# Crystals that contain cadmium: minimum direct gap and mean nearest-neighbour distance

Table of minimum direct gap and mean nearest-neighbour distance for 11 crystals that contain cadmium. The calculations were done in Quantum ESPRESSO with PBE+D3. Mean atomic mass is worked out from the formula, not computed in the runs.

```
crystal,structure,minimum direct gap (eV),mean atomic mass (u),mean nearest-neighbour distance (Å)
Cd2TeSe,R3m,0.190,108,2.70
CaCd2As2,P-3m1,0.320,83,2.77
Cd4HgTe5,Imm2,0.345,129,2.83
Cd4SeS3,P-43m,0.913,78,2.56
Zn5CdTe6,P3m1,0.945,100,2.66
Zn3CdSe4,P-43m,1.044,78,2.48
In2CdO4,spinel,1.046,58,2.20
MgZnCdTe3,P3m1,1.065,97,2.73
CdSnO2,P4mm,1.109,66,2.22
CdS,wurtzite,1.169,72,2.53
CdCl2,R-3m,3.620,61,2.66
```

- Cd4HgTe5 comes out with the largest mean nearest-neighbour distance, 2.83 Å. The smallest mean nearest-neighbour distance belongs to In2CdO4, at 2.20 Å.
- Roughly speaking, mean atomic mass follows mean nearest-neighbour distance: a larger mean nearest-neighbour distance mostly goes with a higher mean atomic mass.
- Compare CdCl2 with Zn3CdSe4: mean nearest-neighbour distance is 2.66 Å and 2.48 Å, mean atomic mass is 61 u and 78 u. So CdCl2 has the larger mean nearest-neighbour distance but the lower mean atomic mass.
- CaCd2As2 and Cd2TeSe are another exception: CaCd2As2 has the larger mean nearest-neighbour distance (2.77 Å against 2.70 Å), yet its mean atomic mass is lower than that of Cd2TeSe (83 u against 108 u).